Crystals of space group P3m1 compared by band gap and effective electron mass

Listed below are 7 crystals of space group P3m1 together with their band gap and effective electron mass, as calculated in VASP at the r2SCAN level. Note for reference: the atomic positions and cells were relaxed with r2SCAN+rVV10 before these calculations were run. The mean atomic mass in the table is not a calculated result. It follows directly from the chemical formula.

| crystal | band gap (eV) | mean atomic mass (u) | electron mass (mₑ) |
|---|---|---|---|
| GeBiSb3Te7 | 0.44 | 128.34 | 0.201 |
| GeBi3SbSe7 | 0.53 | 114.51 | 0.177 |
| PbSnS2 | 0.93 | 97.51 | 0.535 |
| BePbS2 | 0.92 | 70.08 | 0.514 |
| ZnPbS2 | 1.00 | 84.17 | 0.449 |
| MgZrGe2O5 | 1.29 | 37.86 | 0.679 |
| GeBiSb3S7 | 0.68 | 72.61 | 0.242 |

The band gap and the effective electron mass tend to rise together: a larger band gap mostly goes with a larger effective electron mass. The trend does not hold for GeBi3SbSe7 and GeBiSb3Te7. Although the band gap of GeBi3SbSe7 is larger (0.53 eV against 0.44 eV), its effective electron mass of 0.177 mₑ is smaller than the 0.201 mₑ of GeBiSb3Te7.